Calculations with TASK, carried out in GPAW, provided the band gaps of the 13 crystals that contain selenium given in the table. The geometries were not relaxed in these calculations but had been optimized earlier with PBEsol. The mean atomic mass is given for reference and is derived from the chemical formula alone.

```
crystal          structure  band gap (eV)  mean atomic mass (u)
Hg4TeSe3             P-43m           0.00                   146
Pb2SeS              P4/nmm           1.19                   131
CdHg2PbSe4            P3m1           1.08                   130
Ge2Bi2Te3Se2            Cm           0.51                   123
ZnCdHgSe3             P3m1           1.19                   103
Zn6Te5Se              P3m1           2.02                    92
MnZn3Te3Se            Amm2           2.09                    89
ZrSe2             P4_2/nmc           1.05                    83
Ba2SeS3                 P1           1.67                    75
MgZn2CdSe4            P3m1           2.58                    73
ZnBeTeSe              P3m1           2.71                    70
MgCd2SeS2             Imm2           3.24                    65
Na2Se         antifluorite           4.61                    42
```

The band gaps and mean atomic masses in the table are broadly anticorrelated: crystals with a larger band gap mostly show a lower mean atomic mass. Counter to this tendency, the mean atomic mass of Pb2SeS (131 u) is higher than that of ZrSe2 (83 u), even though the band gap of Pb2SeS is larger (1.19 eV vs 1.05 eV). An additional case in which the trend is not obeyed is given by MnZn3Te3Se and Ba2SeS3. Of the two, the larger band gap is found for MnZn3Te3Se, at 2.09 eV versus 1.67 eV, while the mean atomic mass of MnZn3Te3Se is higher, at 89 u versus 75 u. With 4.61 eV, Na2Se has the largest band gap of all crystals in the table, whereas the band gap of Hg4TeSe3 is smallest, at 0.00 eV. When the crystals are divided according to whether they contain mercury, the mean band gap is 0.76 eV for the 3 that do and 2.17 eV for those that do not.